Using VASP 6.6.1 with r2SCAN, we computed the density and volume per atom of 12 crystals of space group P6/mmm, and the table reports the results.

```
crystal   density (g/cm³)  volume per atom (Å³)
TiBe12                2.3                  8.73
Si2F                  3.0                 13.67
AlSe2                 4.8                 21.47
InP                   5.1                 23.74
La                    6.1                 37.53
As2Se                 6.2                 20.33
Ga                    6.3                 18.24
CdO2                  7.1                 11.24
LaRu3Si2              8.3                 16.69
TaAs                 10.6                 20.03
Ru                   12.1                 13.89
Ta2W                 17.2                 17.59
```

Sorting the crystals by volume per atom does not bring any clear order into their densities. Dividing the mean atomic mass by the volume per atom gives the density. When these are expressed in u and Å³, the conversion to g/cm³ requires a factor of 1.6605. For Si2F and Ru, the volume per atom is nearly the same, 13.67 Å³ and 13.89 Å³, whereas the density differs clearly, 3.0 g/cm³ compared with 12.1 g/cm³.